Calculated maximum shift of a host atom and defect formation energy of point defects in crystals that contain hydrogen

The table lists the maximum shift of a host atom and defect formation energy of 6 point defects in crystals that contain hydrogen, calculated with PET-OMat-S in UPET.

| crystal | crystal structure | defect | max. shift of a host atom (Å) | defect formation energy (eV) |
|---|---|---|---|---|
| LiScCoH5 | P4/nmm | Co-on-Li antisite, cell of 32 atoms | 0.478 | 2.594 |
| Mn2HN | R-3m | N vacancy, cell of 27 atoms | 0.051 | 0.370 |
| RbNaH2O2 | Pm | H vacancy (site 2 of 2), cell of 47 atoms | 1.155 | 2.607 |
| CeY2H9 | P-3m1 | Y vacancy, cell of 35 atoms | 0.273 | 3.357 |
| LuH2 | fluorite | C interstitial, cell of 25 atoms | 0.162 | 1.474 |
| ZrHfH4 | C2/m | N interstitial, cell of 25 atoms | 0.155 | −0.669 |

The defect formation energy is highest for the Y vacancy in CeY2H9 and lowest for the N interstitial in ZrHfH4, at 3.357 eV and −0.669 eV. In most cases, the crystals with the higher defect formation energy also have the larger maximum shift of a host atom. Exceptions exist. For the N vacancy in Mn2HN, the defect formation energy is 0.370 eV and the maximum shift of a host atom 0.051 Å, for the N interstitial in ZrHfH4 they are −0.669 eV and 0.155 Å, so the defect formation energy of the N vacancy in Mn2HN is higher while its maximum shift of a host atom is smaller. For the Co-on-Li antisite in LiScCoH5, defect formation energy 2.594 eV and maximum shift of a host atom 0.478 Å, for the H vacancy in RbNaH2O2, 2.607 eV and 1.155 Å: close in defect formation energy, clearly apart in maximum shift of a host atom. The defects are neutral, and their energies refer to atoms exchanged with the pure elements.